Effective electron mass and volume per atom of crystals of space group Pm

Here are 14 crystals of space group Pm, with their effective electron mass and volume per atom as calculated with PBEsol using VASP. No calculation was needed for the mean atomic mass, which the formula determines.

```
crystal         mean atomic mass (u)  electron mass (mₑ)  volume per atom (Å³)
ScAl3B4N8                      17.57                 1.2                  8.69
ZrSiGe2O8                      32.71                 0.5                  9.84
Ga7BN8                         38.18                 0.2                 10.53
LaLuSc2O6                      49.98                 1.3                 12.73
BaCaZrHfO6                     54.31                 0.6                 13.90
ScAl3O6                        22.19                 0.5                 14.61
La2Lu2N3F3                     72.68                 0.7                 15.41
GaIn3S4                        67.80                 0.3                 22.24
Al5InAs5P                      54.61                 0.3                 23.28
ZnCd3S4                        66.36                 0.1                 23.30
Al5Ga2InSb2As6                 67.64                 0.1                 24.95
Mg2Cd2TeSeS2                   68.02                 0.2                 26.79
MgSnSe2                        75.24                 0.4                 27.51
Cd8Se7S                        92.76                 0.1                 27.79
```

Cd8Se7S tops the list for volume per atom with 27.79 Å³, while ScAl3B4N8 comes last with 8.69 Å³. Where the mean atomic mass is higher, the volume per atom is mostly larger too. Not every pair fits. With a mean atomic mass of 72.68 u, La2Lu2N3F3 is ahead of ZnCd3S4 at 66.36 u, but its volume per atom of 15.41 Å³ is smaller than the 23.30 Å³ of ZnCd3S4. Ga7BN8 and ScAl3O6 break the pattern too: Ga7BN8 has the higher mean atomic mass of the two (38.18 u against 22.19 u), yet its volume per atom of 10.53 Å³ is smaller than the 14.61 Å³ of ScAl3O6. Although BaCaZrHfO6 and Al5InAs5P share nearly the same mean atomic mass (54.31 u and 54.61 u), they differ clearly in volume per atom, with 13.90 Å³ and 23.28 Å³. Split the table in two. The 3 crystals that contain selenium average 27.36 Å³ in volume per atom, the remainder 16.32 Å³.